**Minimum direct gaps for a set of crystals of three elements**

The table below lists the minimum direct gaps of 17 crystals of three elements, calculated with PBE0 in VASP. Before these calculations, the structures had been relaxed with r2SCAN+D3(BJ). Unlike the other columns, the mean atomic mass is simply worked out from the formula.

| crystal | minimum direct gap (eV) | mean atomic mass (u) |
|---|---|---|
| ScHO2 (Pnma) | 7.4 | 19.49 |
| ScHO2 (Cmc2_1) | 7.1 | 19.49 |
| ScHO2 (R-3m) | 7.0 | 19.49 |
| ScHO2 (P2_1/m) | 6.7 | 19.49 |
| ScHO2 (P6_3/mmc) | 6.7 | 19.49 |
| AlB5N6 (P-62m) | 5.9 | 13.76 |
| GaB5N6 (P-62m) | 5.9 | 17.32 |
| MgTiO3 (P4mm) | 5.7 | 24.03 |
| InB5N6 (P-62m) | 5.3 | 21.08 |
| AlB3N4 (Imm2) | 5.0 | 14.43 |
| ScB5N6 (P-62m) | 4.6 | 15.25 |
| MgTiS3 (P4mm) | 3.3 | 33.67 |
| ScInS3 (P3m1) | 3.3 | 51.19 |
| MgTiSe3 (P4mm) | 2.8 | 61.82 |
| ScInSe3 (P3m1) | 2.7 | 79.34 |
| Mo4Se7S (Pm) | 2.4 | 80.72 |
| ScInTe3 (P3m1) | 1.8 | 108.52 |

In most cases, the crystal with the higher mean atomic mass has the smaller minimum direct gap. Against the tendency, the minimum direct gap of ScHO2 (Pnma) is larger than that of AlB5N6 (7.4 eV against 5.9 eV), even though ScHO2 (Pnma) has the higher mean atomic mass (19.49 u against 13.76 u). For ScInS3 3.3 eV, ScInSe3 2.7 eV, ScInTe3 1.8 eV, where one element moves down a group, the minimum direct gap falls at every step.